The bulk modulus and volume per atom shown below for 10 crystals that contain oxygen were calculated with r2SCAN, with every run done in VASP 6.6.1.

```
crystal,bulk modulus (GPa),volume per atom (Å³)
SO3 (R-3c),202.07,7.690
GeO2 (P4_2/mnm),270.32,9.347
GeSnO4 (Cmmm),230.39,10.721
BaSiO3 (cubic perovskite),204.74,10.898
ScGaCu2O4 (P-3m1),159.51,11.905
Ba2NiWO6 (Fm-3m),144.97,13.177
Ba2HfTiO6 (P4mm),157.49,13.721
MgHfO3 (R3m),133.47,13.762
BiO2 (C2/c),81.70,14.299
SrCaO2 (R-3m),103.59,15.547
```

At the two ends of the volume per atom range stand SrCaO2, at the top with 15.547 Å³, and SO3, at the bottom with 7.690 Å³. In this set, a larger volume per atom generally comes with a lower bulk modulus, although the relation is not strict. The trend has exceptions. GeSnO4 has a larger volume per atom than SO3 (10.721 Å³ against 7.690 Å³), yet its bulk modulus, 230.39 GPa, is higher than that of SO3, 202.07 GPa.